The table lists the change in volume per atom and distance to the site's neighbours of 7 point defects in crystals that contain nitrogen, calculated with PBEsol in VASP.

| crystal | crystal structure | defect | change in volume (%) | mean distance to neighbours (Å) |
|---|---|---|---|---|
| YSc4GaN6 | P2/m | 12.5% Zr | 0.6 | 2.222 |
| Sc2InN3 | P-3m1 | Pb-doped, cell of 36 atoms | 0.8 | 2.329 |
| Ga2InN3 | P6_3mc | 16.7% C | 1.5 | 2.029 |
| Ti5CN4 | R-3m | 6.67% Zr | 2.0 | 2.185 |
| ZrHfCN | R3m | 12.5% Pb | 2.2 | 2.457 |
| AlTlNi6N2 | P4/mmm | 8.33% Zn | 2.6 | 1.995 |
| Zr2HfTi2N5 | R3m | 6.67% S | 3.5 | 2.438 |

Of all entries, Zr2HfTi2N5 with 6.67% S has the largest change in volume per atom (3.5 %). The smallest belongs to YSc4GaN6 with 12.5% Zr (0.6 %). The change in volume per atom does not follow the distance to the site's neighbours in any clear way here.